The table gives calculated values for 11 point defects in crystals that contain oxygen. It shows the distance to the site's neighbours and change in volume per atom. We used PET-OMat-S in UPET 0.3.1 for all of them.

```
crystal	crystal structure	defect	mean distance to neighbours (Å)	change in volume (%)
LuYGa2O6	Imm2	8.33% Cl	2.513	9.54
LiCoO2	R-3m	Ca-doped, cell of 28 atoms	2.222	5.86
Ba3ZnN2O	P4/mmm	Si-doped, cell of 28 atoms	2.191	4.96
GeO2	P3_221	16.7% In	2.065	4.63
Mg5ZnO6	P2/m	F-doped, cell of 24 atoms	2.269	4.55
Ge2N2O	Cmc2_1	25% H	1.752	2.31
Li2TaNbO6	R3	Sn-doped, cell of 40 atoms	2.105	1.79
InCu3O2	R-3m	Pb-doped, cell of 24 atoms	2.510	0.97
BaYCu2O5	P4/mmm	Co-doped, cell of 36 atoms	1.959	0.67
In2Ge2O7	C2/m	7.14% N	1.815	0.45
Ba2ZrRuO6	P4/mmm	Cs-doped, cell of 40 atoms	3.023	0.27
```

The distance to the site's neighbours is largest for Cs-doped Ba2ZrRuO6, at 3.023 Å. It is smallest for Ge2N2O with 25% H, at 1.752 Å. The change in volume per atom does not tell us much about the distance to the site's neighbours in this table. There is no clear pattern.